# Poisson's ratio and shear modulus in crystals of space group P31m from calculations

This table lists the Poisson's ratio and shear modulus of 10 crystals of space group P31m. The values were calculated with PBEsol in the unnamed code.

| crystal | Poisson's ratio | shear modulus (GPa) |
|---|---|---|
| Si3GePb2C6 | 0.21 | 117.68 |
| Al5GaN6 | 0.25 | 116.76 |
| AlGa5N6 | 0.26 | 108.81 |
| Al2Ga3InN6 | 0.27 | 99.67 |
| Ga6PN5 | 0.26 | 90.77 |
| Si9Ge2Sn | 0.23 | 54.58 |
| Hf5NbC3 | 0.34 | 52.51 |
| Ga6As5N | 0.26 | 46.13 |
| Cd6Te3Se2S | 0.36 | 14.19 |
| Mg3ZnCd2Te6 | 0.35 | 13.31 |

Among these crystals, the shear modulus is highest for Si3GePb2C6, with 117.68 GPa. It is lowest for Mg3ZnCd2Te6, with 13.31 GPa. Crystals with a higher shear modulus tend to have a lower Poisson's ratio. This is a general trend and not a strict rule. Comparing AlGa5N6 and Si9Ge2Sn shows an exception. The shear modulus is higher for AlGa5N6 (108.81 GPa) than for Si9Ge2Sn (54.58 GPa). The Poisson's ratio, however, is higher for AlGa5N6 (0.26) than for Si9Ge2Sn (0.23). A mean shear modulus of 108.41 GPa is found for the 3 crystals that contain aluminium. The remaining crystals give a mean of 55.60 GPa.